Calculated longitudinal speed of sound and mean nearest-neighbour distance across crystals of three elements

Using SevenNet with SevenNet-l3i5, we calculated the longitudinal speed of sound and mean nearest-neighbour distance of 16 crystals of three elements, and the results are collected in the table.

| crystal | longitudinal speed of sound (km/s) | mean nearest-neighbour distance (Å) |
|---|---|---|
| Sc2Ti2O7 (Fd-3m) | 8.7 | 2.00 |
| Si2Te3S (C2) | 2.7 | 2.36 |
| Ni4Si3Ge (R3) | 5.4 | 2.36 |
| B2SbN3 (Cmc2_1) | 4.7 | 1.64 |
| NiPtAs4 (P2_1/c) | 4.6 | 2.42 |
| NbSi7C8 (R3m) | 9.6 | 1.91 |
| Co3Cu3Sn2 (Amm2) | 4.3 | 2.57 |
| YAlO3 (R32) | 7.4 | 2.03 |
| Si5Ge3Sn4 (Cm) | 4.4 | 2.50 |
| MgZn5O6 (Cm) | 6.0 | 2.00 |
| CdHg4Te5 (Imm2) | 2.7 | 2.88 |
| Eu2TeS (P4/mmm) | 3.3 | 3.13 |
| Cu2PdPt (C2/m) | 4.4 | 2.65 |
| NbWC (R3m) | 5.0 | 2.13 |
| Ti3SiC4 (P-43m) | 7.6 | 1.98 |
| Sc6GaTe2 (P-62m) | 4.7 | 2.91 |

Mean longitudinal speed of sound: 3.4 km/s for the 4 crystals that contain tellurium, 6.0 km/s for the others. As a rule, though not always, the entries with a larger mean nearest-neighbour distance show a lower longitudinal speed of sound. Consider Sc6GaTe2 and Si2Te3S. Although the mean nearest-neighbour distance of Sc6GaTe2 is larger (2.91 Å against 2.36 Å), its longitudinal speed of sound is higher: 4.7 km/s against 2.7 km/s.